# Films with (010) faces that contain carbon: surface energy and work function

This table lists the surface energy and work function of 9 films with (010) faces that contain carbon. The values were calculated with PBEsol in Quantum ESPRESSO 7.5.

```
crystal        crystal structure   film  surface energy (J/m²)  work function (eV)
Ta2VC3(010)                 Immm  6.5 Å                  1.715                3.74
Ti3CrCN3(010)                 Cm  4.5 Å                  3.040                3.77
TiMo3CN(010)                Imm2  6.4 Å                  2.259                4.23
Ti3CN2(010)                 Immm  8.5 Å                  1.572                3.23
TaNbCS(010)                 Imm2  6.3 Å                  2.529                4.65
TaNb2CN2(010)               Imm2  6.6 Å                  1.748                3.27
Zr6CN5(010)                 Cmmm  6.9 Å                  1.492                2.47
TiNb2CN2(010)               Imm2  8.7 Å                  1.690                3.12
Ta2WCN2(010)                Amm2  7.3 Å                  3.721                4.54
```

The highest surface energy in the table belongs to Ta2WCN2(010) (3.721 J/m²). The lowest surface energy belongs to Zr6CN5(010) (1.492 J/m²). The work function and the surface energy seem to rise together. There may be exceptions to this. One exception can be seen when Ta2VC3(010) is compared with TaNb2CN2(010). Ta2VC3(010) has the larger work function, 3.74 eV against 3.27 eV. But its surface energy is lower, 1.715 J/m² against 1.748 J/m².